Fermi velocity and density of states near the Fermi level for crystals of two elements

Calculated values of Fermi velocity and density of states near the Fermi level follow for 15 crystals of two elements. Method: r2SCAN-L. Program: VASP 6.6.1.

| crystal | mean Fermi velocity (×10⁵ m/s) | DOS within 0.2 eV of the Fermi level (states/eV per atom) |
|---|---|---|
| Hf2C (CdI2 type) | 3.352 | 0.669 |
| CaMg3 (Fm-3m) | 6.287 | 0.556 |
| AlNi2 (I4/mmm) | 3.746 | 0.649 |
| AuPb (NiAs type) | 11.294 | 0.356 |
| AgRu (CsCl type) | 3.318 | 1.677 |
| Ag3Sn (Fm-3m) | 11.377 | 0.230 |
| ZrN (rock salt) | 9.930 | 0.342 |
| Ni3Sn (Fm-3m) | 4.628 | 0.708 |
| FePt (P4/mmm) | 5.129 | 0.656 |
| AlCu3 (I4/mmm) | 9.752 | 0.319 |
| NbRu (Cmmm) | 3.966 | 1.063 |
| Pd3Sn (Fm-3m) | 8.245 | 0.427 |
| TaO (rock salt) | 7.752 | 0.656 |
| In2Pd (P4/mmm) | 9.823 | 0.381 |
| In2Ir (P4/mmm) | 7.988 | 0.289 |

The density of states near the Fermi level ranges from 0.230 states/eV per atom for Ag3Sn to 1.677 states/eV per atom for AgRu. A higher Fermi velocity tends to go with a lower density of states near the Fermi level, though not in every case.

One exception: AuPb has a higher Fermi velocity than In2Ir, 11.294 ×10⁵ m/s against 7.988 ×10⁵ m/s, but a higher density of states near the Fermi level, 0.356 states/eV per atom against 0.289 states/eV per atom. Ni3Sn and AlNi2 give one more counter-example. With the higher Fermi velocity of the two, 4.628 ×10⁵ m/s against 3.746 ×10⁵ m/s, Ni3Sn still has the higher density of states near the Fermi level: 0.708 states/eV per atom against 0.649 states/eV per atom. Hf2C and AgRu have nearly the same Fermi velocity (3.352 ×10⁵ m/s and 3.318 ×10⁵ m/s) but clearly different density of states near the Fermi level: 0.669 states/eV per atom against 1.677 states/eV per atom.